### Change in volume per atom, distance to the site's neighbours and density of states near the Fermi level for point defects in crystals that contain titanium

Using revPBE as implemented in GPAW 26.7.0, the change in volume per atom, distance to the site's neighbours and density of states near the Fermi level were calculated for 7 point defects in crystals that contain titanium. The results are shown below.

\begin{tabular}{lrrrrr}
\hline
crystal & crystal structure & defect & change in volume (\%) & mean distance to neighbours (Å) & DOS within 0.4 eV of the Fermi level (states/eV per atom) \\
\hline
Ti2Sn & P6\_3/mmc & 25\% In & 0.3 & 2.97 & 1.012 \\
TiSiGe & P2 & 25\% Sc & 3.8 & 2.97 & 0.453 \\
ZrTiRuN3 & P3m1 & 16.7\% S & 12.6 & 2.80 & 0.354 \\
TiRh2W & P4/mmm & 25\% Mo & -0.3 & 2.78 & 0.920 \\
TiAl & P4/mmm & 25\% B & -8.6 & 2.77 & 0.812 \\
Ti3CN2 & P-3m1 & 25\% B & 3.0 & 2.24 & 0.362 \\
TiMoN2 & P-6m2 & 25\% C, +0.8\% biaxial strain in the (0001) plane & 0.3 & 2.17 & 0.455 \\
\hline
\end{tabular}

Here the density of states near the Fermi level and the change in volume per atom tend to move in opposite directions. A case that runs against it is Ti2Sn with 25% In, whose density of states near the Fermi level of 1.012 states/eV per atom exceeds the 0.812 states/eV per atom of TiAl with 25% B, while its change in volume per atom of 0.3 % is larger than the value for TiAl with 25% B, -8.6 %. Of the crystals in the table, ZrTiRuN3 with 16.7% S has the largest change in volume per atom, 12.6 %, and TiAl with 25% B the smallest, -8.6 %.